Using CP2K 2026.2 with PBE, we computed the work function and density of states near the Fermi level of 8 films that contain magnesium. The results are listed in the table. For the geometry, structures that had previously been relaxed with PBEsol were used.

<table>
<tr><th>crystal</th><th>crystal structure</th><th>film</th><th>work function (eV)</th><th>DOS within 0.2 eV of the Fermi level (states/eV per atom)</th></tr>
<tr><td>MgRh(110)</td><td>CsCl type</td><td>6.5 Å</td><td>4.4</td><td>1.00</td></tr>
<tr><td>Mg5Au2Rh3(110)</td><td>–</td><td>11 Å, Au at the surface</td><td>4.2</td><td>0.43</td></tr>
<tr><td>MgFeRh2(110)</td><td>–</td><td>8 Å, Mg at the surface</td><td>4.2</td><td>0.64</td></tr>
<tr><td>MgAl2Cu(001)</td><td>Cmcm</td><td>7.0 Å</td><td>3.9</td><td>0.40</td></tr>
<tr><td>LuYMgAl(110)</td><td>F-43m</td><td>7.6 Å</td><td>3.8</td><td>0.71</td></tr>
<tr><td>MgGa5Pt6(110)</td><td>–</td><td>10 Å, Mg at the surface</td><td>3.8</td><td>0.37</td></tr>
<tr><td>YMgRu(010)</td><td>Cmcm</td><td>9.1 Å</td><td>3.4</td><td>1.02</td></tr>
<tr><td>NaCa2MgSi2(010)</td><td>–</td><td>9 Å, Na at the surface</td><td>3.0</td><td>0.59</td></tr>
</table>

The highest density of states near the Fermi level in the table was found for YMgRu(010), at 1.02 states/eV per atom, while the lowest density of states near the Fermi level was that of MgGa5Pt6(110), at 0.37 states/eV per atom. Within this set of crystals, work function and density of states near the Fermi level showed no clear connection.